This table covers 8 point defects in crystals that contain magnesium. The columns give change in volume per atom, distance to the site's neighbours and maximum gap near the Fermi level, calculated with PBEsol using VASP.

\begin{tabular}{lrrrrr}
\hline
crystal & crystal structure & defect & change in volume (\%) & mean distance to neighbours (Å) & max. gap near the Fermi level (eV) \\
\hline
Mg3Zn3TeSe5 & P31m & 6.67\% Sb & 1.27 & 2.6344 & 1.2 \\
Mg3CdO4 & P4/mmm & Cl-doped, −1\% biaxial strain in the (001) plane, cell of 32 atoms & 9.15 & 2.4889 & 0.7 \\
MgTe & wurtzite & 6.25\% Be & -2.51 & 2.4803 & 2.4 \\
Mg3ZnO4 & Cmmm & 8.33\% Sb, −1\% biaxial strain in the (001) plane & 4.38 & 2.2965 & 1.5 \\
Mg4ZnO5 & C2/m & 10\% F & 4.13 & 2.2510 & 2.6 \\
Mg2SiSnN4 & I-4 & Zn-doped, cell of 32 atoms & -0.54 & 2.0489 & 2.0 \\
K2BaMgP2O8 & P-3m1 & Sn-doped, cell of 42 atoms & 4.58 & 1.9409 & 3.4 \\
Mg3ZnSi4N8 & P1 & 6.25\% O & 1.29 & 1.7383 & 2.7 \\
\hline
\end{tabular}

The distance to the site's neighbours and the maximum gap near the Fermi level tend to move in opposite directions. Mg3Zn3TeSe5 with 6.67% Sb and Cl-doped Mg3CdO4 go against the tendency. The distance to the site's neighbours is larger for Mg3Zn3TeSe5 with 6.67% Sb, at 2.6344 Å against 2.4889 Å. Its maximum gap near the Fermi level is still larger, at 1.2 eV against 0.7 eV.

The largest maximum gap near the Fermi level belongs to Sn-doped K2BaMgP2O8. The smallest belongs to Cl-doped Mg3CdO4. With a distance to the site's neighbours of 2.4889 Å, Cl-doped Mg3CdO4 nearly matches MgTe with 6.25% Be at 2.4803 Å. The maximum gap near the Fermi level is 0.7 eV for Cl-doped Mg3CdO4 but 2.4 eV for MgTe with 6.25% Be.